## Computed mean nearest-neighbour distance and formation energy across crystals that contain tin

Using PBEsol in CP2K, the mean nearest-neighbour distance and formation energy were calculated for 10 crystals that contain tin, and the results are tabulated below.

\begin{tabular}{lrrr}
\hline
crystal & structure & mean nearest-neighbour distance (Å) & formation energy (eV/atom) \\
\hline
Si2GeSnO8 & P1 & 1.667 & -2.0136 \\
CuAgPdSn & F-43m & 2.775 & -0.0936 \\
Hf5SnC6 & P-62m & 2.204 & -0.3768 \\
PtSnSe2S2 & Imm2 & 2.476 & -0.4031 \\
HfSnSe4 & Imma & 2.692 & -0.7654 \\
Ni4SiSn3 & Pm & 2.427 & -0.1635 \\
GeSnO4 & C2 & 1.858 & -1.3087 \\
SiGeSn2O8 & Pm & 1.916 & -1.7577 \\
GeSn & C2/m & 2.780 & 0.0721 \\
RuSn2 & I4/mcm & 2.823 & -0.0243 \\
\hline
\end{tabular}

On the whole, the mean nearest-neighbour distance rises with the formation energy. Compare Hf5SnC6 with HfSnSe4: the formation energy is -0.3768 eV/atom against -0.7654 eV/atom, so higher for Hf5SnC6, while the mean nearest-neighbour distance of Hf5SnC6 is smaller, 2.204 Å against 2.692 Å. Of all the entries, GeSn has the highest formation energy, at 0.0721 eV/atom. The lowest formation energy, -2.0136 eV/atom, is found for Si2GeSnO8.